### Calculated density, maximum zone-centre phonon frequency without LO shift, Young's modulus and Debye temperature for crystals that contain copper

The table lists density, maximum zone-centre phonon frequency without LO shift, Young's modulus and Debye temperature for 13 crystals that contain copper, all calculated with PBEsol in VASP.

```
crystal,density (g/cm³),"max. phonon at Γ, no LO shift (cm⁻¹)",Young's modulus (GPa),elastic Debye temperature (K)
Co2Cu (CdI2 type),9.4,299.0,245.5,478.41
Ti2AlCu (Pmmm),5.3,343.9,147.6,445.17
CuBSe2 (I-42d),5.8,583.8,134.1,390.60
NbCu (P4/mmm),8.9,237.3,157.9,350.80
NiCu2Ag (P-3m1),9.7,272.3,149.6,344.52
GaCuSeS (Cc),5.1,335.2,89.1,317.18
AlCuAg (Imm2),7.8,259.0,103.1,305.68
Sr2NiCuSb2 (P-6m2),6.0,214.9,81.3,262.00
NaCu3S2 (C2/m),4.8,327.1,47.0,252.65
TlCu4S3 (P4/mmm),6.9,292.7,49.0,211.96
InCuAu2 (P4/mmm),14.3,163.2,74.1,179.25
LaCu (Pnma),7.2,162.3,40.3,167.76
InCuGe (half-Heusler),7.1,172.1,7.0,73.00
```

The Debye temperature broadly follows the Young's modulus: a higher Young's modulus usually comes with a higher Debye temperature. Against the trend, NbCu has a Debye temperature of 350.80 K, lower than the 445.17 K of Ti2AlCu, even though its Young's modulus of 157.9 GPa is higher than the 147.6 GPa of Ti2AlCu. Co2Cu has the highest Young's modulus, at 245.5 GPa. InCuGe has the lowest, at 7.0 GPa.